Calculated Young's modulus, density and Debye temperature of crystals that contain tellurium

For each of the 14 crystals that contain tellurium below, the Young's modulus, density and Debye temperature were calculated with r2SCAN+D3(BJ), using VASP.

\begin{tabular}{lrrr}
\hline
crystal & Young's modulus (GPa) & density (g/cm³) & elastic Debye temperature (K) \\
\hline
PdTeSe (P3m1) & 55.05 & 7.930 & 191.3 \\
Cd4Te3Se (Pmm2) & 38.18 & 5.736 & 163.5 \\
CuTe (rock salt) & 75.05 & 7.982 & 230.4 \\
Cd2TeS (P-4m2) & 39.84 & 5.387 & 178.2 \\
Sb2TeSe2 (C2/m) & 49.63 & 6.045 & 195.6 \\
Mg4Te3Se (Pmm2) & 39.06 & 3.730 & 209.9 \\
SrTe (rock salt) & 57.61 & 4.821 & 217.6 \\
TiTe2 (Pa-3) & 87.89 & 6.201 & 262.2 \\
CdTe (wurtzite) & 36.47 & 5.739 & 157.2 \\
PdTe2 (CdI2 type) & 75.10 & 8.227 & 214.8 \\
HfTe2 (Pa-3) & 83.48 & 8.194 & 213.0 \\
TeSe (C2) & 33.06 & 5.659 & 162.0 \\
HgCdTe2 (P-4m2) & 37.38 & 6.779 & 146.3 \\
CdTe (zinc blende) & 37.66 & 5.744 & 159.9 \\
\hline
\end{tabular}

Where the Young's modulus is higher, the Debye temperature is usually higher too, although the relation is not strict. PdTeSe does not follow this pattern: its Young's modulus is higher than that of Mg4Te3Se (55.05 GPa against 39.06 GPa), yet its Debye temperature is lower (191.3 K against 209.9 K). Another exception is HfTe2, whose Young's modulus of 83.48 GPa is higher than the 75.05 GPa of CuTe, while its Debye temperature of 213.0 K is nonetheless lower than that of CuTe, which is 230.4 K. The 5 crystals that contain cadmium have a mean Debye temperature of 161.0 K. For the remainder the mean is 210.8 K.